Calculated values of the distance to the site's neighbours and change in volume per atom for 10 point defects in crystals that contain tungsten are summarized below. The calculations used SevenNet-0 as implemented in SevenNet.

```
crystal     crystal structure                      defect  mean distance to neighbours (Å)  change in volume (%)
Ti3Al2W3C4              P-3m1                      25% Fe                           2.7753                 -2.61
WMo2                CdI2 type  Cr-doped, cell of 27 atoms                           2.6961                 -0.89
CrW2MoC4                 Pmm2                      25% Re                           2.1489                 -0.64
ZrWC2                   P-6m2                      25% Hf                           2.3546                 -0.47
WN                    WC type  Al-doped, cell of 36 atoms                           2.2053                 -0.13
Al5CuWMo               P4/mmm  Nb-doped, cell of 32 atoms                           2.7634                  0.76
WMoN2                    P3m1                     4.17% S                           2.3228                  1.52
TaNbWP3                  P3m1  Pb-doped, cell of 24 atoms                           2.7674                  3.42
Fe2W                 P6_3/mmc                      25% Hf                           2.8321                  4.27
WO3                    P4/nmm                      25% Bi                           2.0561                  5.50
```

The distance to the site's neighbours ranges from 2.0561 Å for WO3 with 25% Bi to 2.8321 Å for Fe2W with 25% Hf. For these crystals, knowing the distance to the site's neighbours says little about the change in volume per atom. Although the distance to the site's neighbours of Ti3Al2W3C4 with 25% Fe (2.7753 Å) is close to that of Pb-doped TaNbWP3 (2.7674 Å), their changes in volume per atom differ clearly, at -2.61 % and 3.42 %.